# Computed minimum optical phonon frequency, shear modulus and density of selected crystals that contain silicon

For 14 crystals that contain silicon, the minimum optical phonon frequency, shear modulus and density given here were calculated with MACE-MPA-0, using MACE 0.3.16.

| crystal | structure | min. optical phonon at Γ (cm⁻¹) | shear modulus (GPa) | density (g/cm³) |
|---|---|---|---|---|
| TiVSi4 | Amm2 | 150 | 89.1 | 4.3 |
| Si3GeC2 | I-4m2 | 141 | 65.6 | 3.8 |
| ZrMoSi4 | F222 | 140 | 103.5 | 5.5 |
| Mg4SiPbO8 | F-43m | 130 | 71.7 | 4.9 |
| Ta6SiGe | Pm-3 | 83 | 102.5 | 15.0 |
| Si5Ge7 | Cm | 81 | 49.0 | 4.1 |
| SiGe2PbO8 | C2 | 73 | 17.5 | 4.2 |
| PtWMoSi3 | Amm2 | 72 | 77.4 | 10.8 |
| Si3SnO8 | P1 | 62 | 15.7 | 2.4 |
| AlAgSiS4 | I-4 | 62 | 17.7 | 3.1 |
| Ni2RuSi6 | P-3m1 | 62 | 30.9 | 5.1 |
| Sc2SiSnO7 | Cm | 62 | 45.6 | 4.0 |
| SiGe3 | P-6m2 | 60 | 44.5 | 4.5 |
| La2CdSi | Amm2 | 55 | 21.6 | 6.0 |

Taken as a whole, the data suggest that a higher shear modulus is usually accompanied by a higher minimum optical phonon frequency. SiGe3 and SiGe2PbO8 illustrate that the relation is not strict: SiGe3 has the higher shear modulus of the two (44.5 GPa against 17.5 GPa), yet the lower minimum optical phonon frequency (60 cm⁻¹ against 73 cm⁻¹). With almost equal shear modulus, namely 103.5 GPa for ZrMoSi4 and 102.5 GPa for Ta6SiGe, the two crystals nevertheless show a clear difference in minimum optical phonon frequency: 140 cm⁻¹ and 83 cm⁻¹.